## Density of states near the Fermi level and work function of films that contain silicon

The table lists the density of states near the Fermi level and work function of 7 films that contain silicon. All values were calculated with HSE06 in VASP. Before these calculations, all structures were relaxed with r2SCAN.

```
crystal        crystal structure    film  DOS within 0.2 eV of the Fermi level (states/eV per atom)  work function (eV)
BaSi2(10-11)           CdI2 type  11.6 Å                                                       0.31                2.94
CaSi2(11-20)                R-3m   7.7 Å                                                       0.17                3.53
ZrTiSi4(010)                 P-1   5.0 Å                                                       0.22                4.14
NiSi(001)                   Pnma   5.5 Å                                                       0.38                4.30
ScAuSi(11-20)              P-6m2   4.2 Å                                                       0.51                4.34
Ni2Si(111)          antifluorite   6.1 Å                                                       0.18                4.51
Si7C(100)                   C2/m   7.5 Å                                                       0.28                4.98
```

Knowing the work function of a crystal here gave no clear indication of its density of states near the Fermi level. ScAuSi(11-20) came out with the highest density of states near the Fermi level (0.51 states/eV per atom), while CaSi2(11-20) had the lowest (0.17 states/eV per atom).